This table holds calculated band gaps for 6 crystals of space group Cm that contain tellurium. The calculations used LDA and were run in FLEUR. Before these calculations, all structures had been relaxed with PBEsol. The atomic mass column is taken from the formula. It was not calculated.

```
crystal    mean atomic mass (u)  band gap (eV)
Hg3PbTe4                    165            0.6
Hg6Te5Se                    160            0.0
CdHg3Te4                    153            0.0
Pb4Te2SeS                   149            0.8
GeSnTe2                     112            0.2
Ge2TeS                       76            0.5
```

Splitting the table, the 3 crystals that contain mercury average 0.2 eV in band gap. The others average 0.5 eV. No clear link between the band gap and the mean atomic mass is seen here.

LDA usually gives band gaps smaller than measured values.